### Longitudinal speed of sound, volume per atom, shear modulus and Debye temperature of crystals of space group P2_1/m

The table lists the longitudinal speed of sound, volume per atom, shear modulus and Debye temperature of 11 crystals of space group P2_1/m, calculated with MACE-MPA-0 in MACE 0.3.16.

| crystal | longitudinal speed of sound (km/s) | volume per atom (Å³) | shear modulus (GPa) | elastic Debye temperature (K) |
|---|---|---|---|---|
| CdPb3Te2Se2 | 2.8 | 31.094 | 16.8 | 156.6 |
| Na5InSe4 | 3.1 | 27.087 | 9.0 | 182.1 |
| SiGeSn2 | 3.9 | 28.075 | 18.9 | 213.6 |
| Pt2SiGe | 4.4 | 15.950 | 56.3 | 279.1 |
| CoNiCuSn | 4.8 | 13.322 | 49.8 | 325.9 |
| Pd2SiGe | 4.8 | 15.536 | 49.9 | 326.1 |
| ZrHfCuP | 5.4 | 16.657 | 81.9 | 390.2 |
| Co5AgPd | 5.3 | 12.761 | 75.4 | 401.8 |
| Ta3NbC2 | 5.8 | 13.887 | 122.2 | 422.4 |
| Ni2SiGe | 5.8 | 12.894 | 66.0 | 435.1 |
| CoNiB2 | 7.5 | 7.901 | 116.2 | 665.6 |

The longitudinal speed of sound and the Debye temperature tend to increase together: crystals with a higher longitudinal speed of sound mostly have a higher Debye temperature. The trend is broken by ZrHfCuP and Co5AgPd. With 5.4 km/s, ZrHfCuP has a higher longitudinal speed of sound than Co5AgPd with 5.3 km/s, but the Debye temperature of ZrHfCuP (390.2 K) is lower than that of Co5AgPd (401.8 K). The highest Debye temperature in the table is that of CoNiB2, 665.6 K, and the lowest is that of CdPb3Te2Se2, 156.6 K.